**Elastic constant C33 and elastic constant C12 across crystals of space group P6_3/mmc**

This table holds elastic constant C33 and elastic constant C12 for 13 crystals of space group P6_3/mmc, all calculated in MACE 0.3.16 at the MACE-MPA-0 level.

| crystal | C33 (GPa) | C12 (GPa) |
|---|---|---|
| CaInAs | 49.30 | 73 |
| MgCu2Sn | 155.54 | 68 |
| Nb2Hg | 325.72 | 164 |
| MnBeN2 | 418.06 | 441 |
| Zr2VN | 204.45 | 224 |
| MgCu2Si | 283.01 | 76 |
| BeReN2 | 524.75 | 1296 |
| LiSiPb | 71.04 | 69 |
| Mn2W | 354.76 | 163 |
| InSiPb | 67.60 | 53 |
| MnGaFe | 225.10 | 111 |
| BaZrTe3 | 54.49 | 30 |
| TaC | 622.53 | 308 |

In most pairs of crystals, the one with the higher elastic constant C33 also has the higher elastic constant C12. The tendency does not hold for MgCu2Sn and CaInAs. Despite a higher elastic constant C33 (155.54 GPa against 49.30 GPa), MgCu2Sn has a lower elastic constant C12, 68 GPa against 73 GPa.

Comparing MgCu2Si with Zr2VN gives a further exception. With 283.01 GPa, the elastic constant C33 of MgCu2Si is higher than the 204.45 GPa of Zr2VN, but the elastic constant C12 of MgCu2Si is lower: 76 GPa versus 224 GPa. Averaged over the 3 crystals that contain nitrogen, elastic constant C33 is 382.42 GPa. Over the remaining crystals it is 220.91 GPa. TaC has the highest elastic constant C33, 622.53 GPa. CaInAs has the lowest, 49.30 GPa.